Point defects in crystals that contain indium compared by maximum shift of a host atom and outward shift of the neighbours

I ran SevenNet-l3i5+D3(BJ) calculations in SevenNet 0.13.0 for 14 point defects in crystals that contain indium, and the table collects the resulting maximum shift of a host atom and outward shift of the neighbours.

```
crystal     crystal structure                                                     defect  max. shift of a host atom (Å)  mean outward shift of neighbours (Å)
InS                       R3m                  S vacancy (site 1 of 2), cell of 27 atoms                            0.1                                 -0.10
YSc2InN4                I-4m2                         Sc-on-Y antisite, cell of 32 atoms                            0.1                                 -0.07
Al2InN3                    Cm                  N vacancy (site 5 of 6), cell of 35 atoms                            0.5                                 -0.06
Sc2Al3InN6                 Cm  N vacancy (next to 2 Al, 2 In and 2 Sc), cell of 35 atoms                            0.4                                 -0.05
In2SeS                     Cm           S-on-Se antisite (site 2 of 3), cell of 36 atoms                            0.1                                 -0.04
In2Si2O7                 C2/m                  O vacancy (site 1 of 3), cell of 32 atoms                            0.6                                  0.02
AlInCu2O4               P-3m1        O vacancy (next to 3 Al and 1 Cu), cell of 31 atoms                            0.2                                  0.03
GaInSbP                  P3m1          Sb-on-In antisite (site 1 of 3), cell of 36 atoms                            0.1                                  0.05
Sc2Al2InN5                R3m                               In vacancy, cell of 39 atoms                            0.2                                  0.07
GaInSeS                 P-6m2                        In-on-Ga antisite, cell of 32 atoms                            0.2                                  0.12
GaInSbAs                  R3m                        Sb-on-As antisite, cell of 28 atoms                            0.2                                  0.13
GaInSe2                   R3m                        In-on-Ga antisite, cell of 28 atoms                            0.2                                  0.15
AlGaIn2N4                P3m1                               Ga vacancy, cell of 31 atoms                            0.2                                  0.15
Ga3InSe3S                P3m1                 Se vacancy (site 3 of 3), cell of 31 atoms                            0.3                                  0.33
```

Of all the crystals in the table, the Se vacancy in Ga3InSe3S has the largest outward shift of the neighbours, 0.33 Å. The smallest outward shift of the neighbours, -0.10 Å, belongs to the S vacancy in InS. The maximum shift of a host atom tells me little about the outward shift of the neighbours here. The two do not seem to be related in any clear way. Averaging the outward shift of the neighbours gives 0.15 Å for the 6 crystals that contain gallium and -0.03 Å for all the others.